**Table of mean nearest-neighbour distance and density for crystals that contain vanadium**

We look at 12 crystals that contain vanadium in this table. The mean nearest-neighbour distance and density were calculated with PBEsol, using the unnamed code. No calculation is behind the mean atomic mass. You can read it off the formula.

```
crystal,structure,mean atomic mass (u),mean nearest-neighbour distance (Å),density (g/cm³)
ZrNbV4,Cm,65,2.6389,7.016
TaVSi2P2,P4mm,58,2.4659,6.974
Nb4VS8,P6_3/mmc,52,2.4064,5.011
VNiI2F,P2/m,76,2.3375,6.016
Ta3Nb4VC5N3,Cm,67,2.1814,10.267
Nb2V2CN3,Imm2,43,2.1024,7.313
K2NbVO6,Pm,32,1.9725,3.821
V2WO6,P4_2/mnm,42,1.9399,6.880
VAg3O4,I-42m,55,1.9368,6.178
LiNbVO4,P4_322,31,1.9273,4.664
HfTiV2O8,P1,38,1.8657,5.952
YV2GaO8,I-4,32,1.8000,5.041
```

Of all crystals here, ZrNbV4 has the largest mean nearest-neighbour distance: 2.6389 Å. YV2GaO8 has the smallest mean nearest-neighbour distance: 1.8000 Å. In most cases a larger mean nearest-neighbour distance goes with a higher mean atomic mass.

Take ZrNbV4 and VNiI2F. The mean nearest-neighbour distance of ZrNbV4 is larger, 2.6389 Å against 2.3375 Å. But its mean atomic mass is lower, 65 u against 76 u. VAg3O4 (1.9368 Å) and LiNbVO4 (1.9273 Å) are nearly level in the mean nearest-neighbour distance. In the mean atomic mass they are clearly apart, at 55 u and 31 u.